### Crystals that contain nickel compared by mean nearest-neighbour distance, density and formation energy

For 15 crystals that contain nickel, the mean nearest-neighbour distance, density and formation energy were calculated in the unnamed code at the r2SCAN level and are listed below. Unlike the other columns, the mean atomic mass is taken from the formula rather than calculated.

```
crystal,structure,mean nearest-neighbour distance (Å),density (g/cm³),formation energy (eV/atom),mean atomic mass (u)
MgNi2Te3,P6_322,2.73,6.93,-0.249,87.42
In3Ni,P6_3/mmc,2.60,7.11,0.067,100.79
In3CoNi2,Cmmm,2.58,8.50,-0.088,86.80
LaNi2SiPb,I4mm,2.52,8.52,-0.512,98.32
NiCu3,I4/mmm,2.50,9.30,0.029,62.33
NbNiGe,P6_3mc,2.47,8.59,-0.438,74.74
Ta3Ni4,R-3,2.45,13.49,-0.174,111.09
Ti3Ni3SiGe2,P-62m,2.44,6.78,-0.733,54.78
Ti3Ni3SiGe2,P-6,2.42,6.75,-0.724,54.78
CaNi2P2,I4/mmm,2.41,5.17,-0.927,43.88
Ti4Ni5SiGe2,C2,2.41,6.79,-0.385,54.86
NiPd3Si8,Pm-3m,2.40,5.46,-0.189,50.22
GaNi2As,Pmn2_1,2.34,8.13,-0.333,65.51
Ti3CoNi4Si4,Pm,2.34,6.11,-0.705,45.80
Ni3PtSi4,Pmc2_1,2.30,7.88,-0.523,60.44
```

At the top of the density range sits Ta3Ni4 with 13.49 g/cm³. At the bottom is CaNi2P2 with 5.17 g/cm³. Crystals with a higher density mostly have a higher mean atomic mass as well, though not in every case.

Against the tendency, NiCu3 shows a higher density than In3Ni (9.30 g/cm³ vs. 7.11 g/cm³), while its mean atomic mass is lower (62.33 u vs. 100.79 u). Although the atoms of In3Ni are heavier than those of NiCu3, its volume per atom of 23.53 Å³, against 11.13 Å³, makes it the less dense of the two.

As a caveat, a calculation of this type cannot confirm that all of these crystals can be made. Some are known only on paper.